Let us work through a set of 17 crystals of three elements. Their density, mean nearest-neighbour distance and formation energy were calculated with VASP 6.6.1 at the PBEsol level and are listed below. The mean atomic mass listed here follows from the formula and does not depend on the calculations.

| crystal | structure | density (g/cm³) | mean nearest-neighbour distance (Å) | formation energy (eV/atom) | mean atomic mass (u) |
|---|---|---|---|---|---|
| TaRhW2 | P4/mmm | 17.2 | 2.681 | 0.033 | 163 |
| Al4RhIr3 | Im-3m | 12.3 | 2.586 | −0.983 | 98 |
| In2Ni2Pd | P3m1 | 9.3 | 2.532 | −0.208 | 91 |
| CdGeBi2 | P-4m2 | 9.2 | 3.010 | 0.152 | 151 |
| InCoSn2 | P-6m2 | 7.9 | 2.640 | −0.003 | 103 |
| Co4NiGe10 | I4/mmm | 7.7 | 2.414 | −0.224 | 68 |
| HgCdTe2 | P6_3mc | 6.8 | 2.815 | −0.255 | 142 |
| CrWO6 | P4cc | 5.6 | 1.730 | −1.843 | 41 |
| HfSnS4 | R-3m | 5.6 | 2.624 | −0.713 | 71 |
| HfTiS4 | Pc | 5.5 | 2.418 | −1.341 | 59 |
| Ga4Te3Se3 | C2 | 5.4 | 2.489 | −0.362 | 90 |
| CdAl2O4 | spinel | 5.2 | 1.968 | −2.541 | 33 |
| Si5Sn6C | P3m1 | 4.8 | 2.458 | 0.485 | 72 |
| Ba5Br8Cl2 | P4/n | 4.5 | 3.196 | −2.419 | 93 |
| Al2NiO4 | spinel | 4.5 | 1.917 | −2.375 | 25 |
| Mg4TeO7 | F-43m | 3.5 | 1.915 | −2.098 | 28 |
| ZnBeS2 | P-4m2 | 3.5 | 2.170 | −0.928 | 35 |

If we sort by formation energy, Si5Sn6C comes out on top with 0.485 eV/atom and CdAl2O4 ends up last with −2.541 eV/atom. As a rule, mean atomic mass and formation energy move together in this table. A higher mean atomic mass tends to come with a higher formation energy, though not in every case. Compare HgCdTe2 and Si5Sn6C. HgCdTe2 has the higher mean atomic mass, 142 u against 72 u. But its formation energy, −0.255 eV/atom, is lower than the 0.485 eV/atom of Si5Sn6C. The 4 crystals that contain oxygen have a mean formation energy of −2.214 eV/atom. For the others, the mean is −0.520 eV/atom.